Calculated band gaps of crystals that contain silicon

For 11 crystals that contain silicon we calculated the band gaps with HSE03 in VASP. The values are set out in the following table. Structural relaxation was carried out separately, with PBEsol, prior to these calculations. The mean atomic mass is derived from the formula, not from the calculations.

| crystal | structure | band gap (eV) | mean atomic mass (u) |
|---|---|---|---|
| Cr2WSi6 | C222 | 1.0 | 51 |
| HfSiO4 | Cmmm | 3.3 | 45 |
| VCoNiSi3 | R3m | 0.6 | 42 |
| La2Si3N4O3 | P-42_1m | 3.9 | 39 |
| HfSi4GeN8 | Pm | 3.9 | 34 |
| Si2GeSnO8 | P-4m2 | 4.9 | 31 |
| ZrNb2Si3O12 | P1 | 1.7 | 31 |
| ZnSiO3 | R-3 | 5.6 | 28 |
| YScSi2O7 | C2/c | 6.2 | 27 |
| SiGeO4 | P321 | 5.2 | 27 |
| Si3N4 | P6_3/m | 5.5 | 20 |

At the top of the range for band gap is YScSi2O7, with 6.2 eV. At the bottom is VCoNiSi3, with 0.6 eV. Broadly, band gap and mean atomic mass move in opposite directions: where the band gap is larger, the mean atomic mass is usually lower. This does not hold for every pair. La2Si3N4O3 has the larger band gap (3.9 eV against 1.7 eV for ZrNb2Si3O12), yet its mean atomic mass is higher: 39 u against 31 u.